Table of outward shift of the neighbours and defect formation energy for point defects in crystals that contain oxygen

Calculated values of outward shift of the neighbours and defect formation energy are given for 13 point defects in crystals that contain oxygen. All calculations were carried out in UPET at the PET-OMAD-S level.

\begin{tabular}{lrrrr}
\hline
crystal & crystal structure & defect & mean outward shift of neighbours (Å) & defect formation energy (eV) \\
\hline
TaAgO3 & R-3c & Ag-on-Ta antisite, cell of 30 atoms & 0.2 & 11.4 \\
RuBiO3 & R3c & Bi-on-Ru antisite, cell of 30 atoms & 0.2 & 0.4 \\
La2BiO2 & I4/mmm & La vacancy, cell of 24 atoms & 0.2 & 6.5 \\
MgZnCdO3 & P3m1 & Cd-on-Mg antisite, cell of 24 atoms & 0.1 & 3.9 \\
Ba2ScPbO6 & Fm-3m & Sc vacancy, cell of 39 atoms & 0.1 & 14.0 \\
ZrO2 & P2\_1/c & O vacancy (3-fold site), cell of 23 atoms & 0.0 & 1.3 \\
Na2Ti2Sb2O & I4/mmm & Na vacancy, cell of 34 atoms & 0.0 & 0.8 \\
HfWO4 & P4/mmm & W-on-Hf antisite, cell of 24 atoms & 0.0 & 5.7 \\
AlGaIn2O6 & P-6m2 & Ga-on-In antisite, cell of 30 atoms & -0.1 & -0.4 \\
ZrTi2Pb3O9 & Cm & Zr-on-Pb antisite (5-fold site), cell of 30 atoms & -0.2 & -2.5 \\
AlInO3 & R32 & Al-on-In antisite, cell of 40 atoms & -0.2 & -3.4 \\
MgZnCd2O4 & Pm & Zn-on-Cd antisite (site 2 of 2), cell of 32 atoms & -0.2 & -0.8 \\
Ag2O & Pn-3m & Ag vacancy, cell of 47 atoms & -0.3 & 0.3 \\
\hline
\end{tabular}

The defect formation energies roughly follow the outward shifts of the neighbours, with the higher defect formation energies found mostly among the crystals of larger outward shift of the neighbours. A counterexample is the Bi-on-Ru antisite in RuBiO3, whose outward shift of the neighbours (0.2 Å) is larger than that of the W-on-Hf antisite in HfWO4 (0.0 Å) but whose defect formation energy (0.4 eV) is lower than the value for the W-on-Hf antisite in HfWO4 (5.7 eV).

The La vacancy in La2BiO2 and the Sc vacancy in Ba2ScPbO6 likewise depart from the tendency. The outward shift of the neighbours of the La vacancy in La2BiO2 is larger (0.2 Å versus 0.1 Å), but its defect formation energy of 6.5 eV is lower than the 14.0 eV obtained for the Sc vacancy in Ba2ScPbO6. The defect formation energies range from -3.4 eV for the Al-on-In antisite in AlInO3 to 14.0 eV for the Sc vacancy in Ba2ScPbO6. The defects are neutral, and their energies refer to atoms exchanged with the pure elements.